# Crystals that contain aluminium: band gaps

Here we look at 10 crystals that contain aluminium. The table shows their band gaps. We calculated these values with PBEsol, using SIESTA 5.4.2. All structures had been relaxed in advance. That relaxation used r2SCAN, a different method. The average atomic mass is given for reference. It follows from the formula of each crystal.

\begin{tabular}{lrrr}
\hline
crystal & structure & mean atomic mass (u) & band gap (eV) \\
\hline
ScAl3N4 & Cm & 22.74 & 3.78 \\
AlB2N3 & P3m1 & 15.10 & 2.97 \\
SrTiAl2O6 & R32 & 28.54 & 1.92 \\
Al7As6P & R3m & 47.81 & 1.34 \\
Sc3Al2N5 & C2/m & 25.89 & 0.38 \\
TiNbAlC & P6\_3mc & 44.94 & 0.00 \\
Nb4AlRuC2 & P-3m1 & 65.46 & 0.00 \\
Ti5Al2C3 & R-3m & 32.93 & 0.00 \\
Ti2Al5Ag & P2 & 42.31 & 0.00 \\
Al5As2P2N & R3m & 36.07 & 0.00 \\
\hline
\end{tabular}

There is a tendency in the table. Crystals with a larger band gap generally show a lower mean atomic mass. It holds for most crystals, but not necessarily for all. Be careful with this trend. For Al7As6P, the band gap is 1.34 eV and the mean atomic mass is 47.81 u. For Ti5Al2C3, the band gap is 0.00 eV and the mean atomic mass is 32.93 u. Here the larger band gap comes with a mean atomic mass that is higher. Some crystals contain carbon. There are 3 of them. On average, their band gap is 0.00 eV. For the others, the average is 1.48 eV.

Band gaps calculated with PBEsol are usually smaller than measured ones.